**Calculated minimum direct gaps of crystals that contain germanium**

Listed here are minimum direct gaps for 11 crystals that contain germanium. The values were obtained from calculations with LDA in GPAW 26.7.0. Structural relaxation had been carried out separately, with PBE, prior to these calculations. The mean atomic mass is derived from the chemical formula rather than from the calculations.

| crystal | structure | mean atomic mass (u) | minimum direct gap (eV) |
|---|---|---|---|
| Si3GeO8 | C2 | 23.74 | 4.501 |
| Mg2GeSnO6 | R3 | 33.59 | 2.357 |
| Ge2N2O | Cmc2_1 | 37.85 | 2.666 |
| Zr3GeO8 | P2/m | 39.52 | 1.948 |
| ZnGeO2 | Cmc2_1 | 42.50 | 1.961 |
| GeSnO4 | Cmmm | 42.56 | 0.501 |
| GeSnO4 | P-42_1m | 42.56 | 0.537 |
| GeSnO4 | Pnc2 | 42.56 | 0.963 |
| HfNb2GeO8 | Cm | 47.08 | 1.704 |
| HfGeO4 | Cmmm | 52.52 | 1.318 |
| ZnGeSn2O4 | Cm | 54.93 | 1.724 |

At the top of the range in minimum direct gap stands Si3GeO8 with 4.501 eV. At the bottom stands GeSnO4 (Cmmm) with 0.501 eV. Crystals with a higher mean atomic mass mostly have a smaller minimum direct gap. Not all crystals follow this pattern. For ZnGeSn2O4, the mean atomic mass is 54.93 u and thus higher than the 42.56 u of GeSnO4 (Cmmm), while the minimum direct gap of ZnGeSn2O4 (1.724 eV) is larger than that of GeSnO4 (Cmmm) (0.501 eV). Averaged over the 5 crystals that contain tin, the minimum direct gap is 1.216 eV. The remaining crystals average 2.350 eV.